**Elastic constant C11 and Poisson's ratio in a set of crystals of two elements**

The table lists 6 crystals of two elements with their elastic constant C11 and Poisson's ratio, calculated with CHGNet 0.3.0+D3(BJ) in the chgnet package.

```
crystal             C11 (GPa)  Poisson's ratio
GaAs (zinc blende)       97.8            0.478
CdS (zinc blende)        80.5            0.350
HfSe2 (CdI2 type)        55.1            0.337
AlSb (zinc blende)       54.6            0.485
AlAs (zinc blende)       44.2            0.426
CdTe (zinc blende)       33.1            0.472
```

In this table, the Poisson's ratio and the elastic constant C11 show no clear relation. GaAs has the highest elastic constant C11 in the table, 97.8 GPa, and CdTe the lowest, 33.1 GPa.